This entry collects volume per atom, elastic constant C13 and elastic constant C11 of 10 crystals that contain palladium, each obtained with PET-OMat-S in UPET 0.3.1.

| crystal | structure | volume per atom (Å³) | C13 (GPa) | C11 (GPa) |
|---|---|---|---|---|
| MnFe2Ni8Pd | P4mm | 11.5 | 109.19 | 214.4 |
| Co3PdSi3Ge | R3 | 12.1 | 129.26 | 276.6 |
| Ni2PdPt | I-4m2 | 13.3 | 160.84 | 239.7 |
| NiPd | P-3m1 | 13.3 | 124.58 | 254.3 |
| FeCo2Pd4 | R-3m | 13.8 | 95.03 | 267.1 |
| NiPd2IrGe2 | P4/nmm | 15.0 | 138.89 | 188.6 |
| Mn2PdPt | P4/mmm | 15.2 | 118.85 | 122.1 |
| CuAuPd2Sn2 | P-3m1 | 17.6 | 77.74 | 138.5 |
| ScTaPd2Pb2 | R3m | 22.0 | 75.20 | 162.9 |
| Hg2Pd | P4/mmm | 23.4 | 53.61 | 98.1 |

- The volumes per atom span 11.5 Å³ (MnFe2Ni8Pd) to 23.4 Å³ (Hg2Pd).
- A higher elastic constant C11 generally goes with a smaller volume per atom across these crystals.
- Compare FeCo2Pd4 with MnFe2Ni8Pd: the elastic constant C11 is 267.1 GPa against 214.4 GPa, while the volume per atom is 13.8 Å³ against 11.5 Å³, so the volume per atom of FeCo2Pd4 is larger despite its higher elastic constant C11.
- Another counterexample comes from ScTaPd2Pb2, whose elastic constant C11 (162.9 GPa) is higher than that of Mn2PdPt (122.1 GPa). Its volume per atom, however, is larger, at 22.0 Å³ versus 15.2 Å³ for Mn2PdPt.